### Mean nearest-neighbour distance and surface energy of films that contain phosphorus

For 7 films that contain phosphorus, the mean nearest-neighbour distance and surface energy were calculated with SevenNet-0, using SevenNet. The results are given in the following table.

| crystal | crystal structure | film | mean nearest-neighbour distance (Å) | surface energy (J/m²) |
|---|---|---|---|---|
| BiPO4(001) | Cmcm | 10.8 Å | 1.68 | 0.3 |
| In2SbP(11-20) | R3m | 6.5 Å | 2.64 | 0.3 |
| AlIn4Sb2P3(010) | R3m | 8.6 Å | 2.56 | 0.4 |
| Ga2AsP(11-20) | R3m | 7.8 Å | 2.37 | 0.6 |
| ZnSiP2(110) | I-42d | 5.7 Å | 2.24 | 0.7 |
| ZrMoP(10-10) | P-62m | 6.0 Å | 2.54 | 1.9 |
| Nb2AsP(100) | Imm2 | 8.4 Å | 2.53 | 1.9 |

No clear connection between the mean nearest-neighbour distance and the surface energy is apparent in these data.